**Worked example: shear modulus and Fermi velocity for crystals of two elements**

The shear modulus and Fermi velocity of 17 crystals of two elements are given below. These values come from calculations with RPBE in SIESTA 5.4.2.

```
crystal	shear modulus (GPa)	mean Fermi velocity (×10⁵ m/s)
AlCo (CsCl type)	104.75	2.992
ScCd (CsCl type)	33.93	3.352
CoAg (WC type)	41.59	3.472
Hf2Co (antifluorite)	27.86	3.562
AlIr (CsCl type)	91.89	3.811
FeCo (CsCl type)	86.57	3.877
ZrTa (Cmmm)	32.43	3.981
ScAl (CsCl type)	39.87	4.603
ZrW (Cmmm)	48.25	4.922
WS3 (ReO3 type)	42.12	4.929
HfN (NiAs type)	125.22	4.957
AlRu (CsCl type)	104.98	5.331
ZrC (rock salt)	160.18	5.425
NiSi2 (fluorite)	45.63	7.060
RhW (P4/mmm)	149.74	7.197
MgPb3 (P-6m2)	6.83	10.694
AgAu (P4/mmm)	24.37	11.256
```

Sorting by the Fermi velocity does not put the shear modulus in any clear order. The two quantities appear unrelated here. Take WS3 (Fermi velocity 4.929 ×10⁵ m/s) and HfN (Fermi velocity 4.957 ×10⁵ m/s). These values are close. The shear moduli, 42.12 GPa and 125.22 GPa, are not.